# Crystals of four elements, calculated minimum direct gap, elastic constant C13 and elastic constant C33

The following table contains calculated minimum direct gap, elastic constant C13 and elastic constant C33 for 14 crystals of four elements. The calculations used PBEsol as implemented in the unnamed code.

```
crystal	structure	minimum direct gap (eV)	C13 (GPa)	C33 (GPa)
KNaTa2O6	P4/mmm	2.37	75.12	462.8
Y2Sc5InN8	P4/mmm	0.16	111.07	372.6
Mg2GaCuSe4	I-42m	0.94	48.53	77.8
LiTa2AgSe6	R3	0.70	46.07	93.5
LiPbBO4	I-4	1.73	59.12	92.9
BaNa2SiSe4	I-42m	2.18	17.52	46.5
Mg2InAgS4	I-42m	1.62	52.97	68.9
MgGaInTe4	I-4	1.21	21.51	41.0
Ba2ScTaO6	P4/mmm	1.22	81.44	270.4
LuAl2GaO6	R3	4.33	109.48	293.4
Be2GeSnAs4	I-4	0.83	47.02	117.5
YGaInN3	P3m1	1.41	97.41	343.6
Si8GeSnC10	R3m	2.44	60.92	506.2
Mg2Zn2CdTe5	I-4m2	1.34	35.38	57.1
```

Among the crystals listed, the elastic constant C33 gives no clear indication of the minimum direct gap.

Whether each of these crystals can be prepared is not determined by such calculations. Some are known only as theoretical structures.